What follows is a table of 6 single layers together with their electron affinity and band gap, each value calculated with PBEsol in Quantum ESPRESSO.

| crystal | electron affinity (eV) | band gap (eV) |
|---|---|---|
| Zr3Se4S2 | 5.249 | 0.521 |
| CdPb5O6 | 2.268 | 2.319 |
| Zr3Cl2F4 | 2.894 | 1.282 |
| WSeC | 4.228 | 0.000 |
| ZnH2O2 | 1.549 | 2.233 |
| Cu2WS4 | 4.072 | 1.623 |

Of the crystals in the table, CdPb5O6 has the largest band gap, at 2.319 eV, and WSeC the smallest band gap, at 0.000 eV. In general, a larger band gap goes along with a smaller electron affinity in these crystals, with some exceptions. A counterexample appears with Zr3Se4S2 and WSeC: with 0.521 eV against 0.000 eV, Zr3Se4S2 has the larger band gap, and still its electron affinity is larger, at 5.249 eV compared with 4.228 eV.